### Results for crystals that contain manganese: net spin moment per atom and density of states near the Fermi level

The table below lists the net spin moment per atom and density of states near the Fermi level of 15 crystals that contain manganese, which we calculate with PBE in CP2K.

\begin{tabular}{lrr}
\hline
crystal & net moment per atom (μB) & DOS within 0.2 eV of the Fermi level (states/eV per atom) \\
\hline
MnGaNi2 (Heusler) & 1.1 & 0.69 \\
Mn3Al3IrSn (P-6m2) & 0.8 & 0.76 \\
MnFePd (P3m1) & 2.3 & 0.75 \\
MnCrSe2 (Imm2) & 2.0 & 0.49 \\
Mn2ZnCdO4 (P4/mmm) & 1.2 & 0.13 \\
MnCuPd2 (Pmmm) & 1.1 & 0.37 \\
Mn2CoPd (P4/mmm) & 2.3 & 0.43 \\
MnSi (P2\_13) & 0.5 & 0.57 \\
MnFe3 (P4/mmm) & 1.9 & 1.03 \\
RbMnCuN2 (P-4m2) & 0.6 & 0.37 \\
MnCrCd2Pt2 (R3m) & 1.4 & 0.54 \\
BaMn2As2 (I4/mmm) & 0.8 & 0.66 \\
MnZn2CdO4 (P3m1) & 0.6 & 0.10 \\
Mn2GaFeC (P4/mmm) & 1.0 & 0.80 \\
Hf2Ta3MnSb2 (Pm) & 0.1 & 0.76 \\
\hline
\end{tabular}

The mean net spin moment per atom is 1.9 μB among the 3 crystals that contain palladium and 1.0 μB among the others. Across the table, the net spin moment per atom gives no clear indication of the density of states near the Fermi level.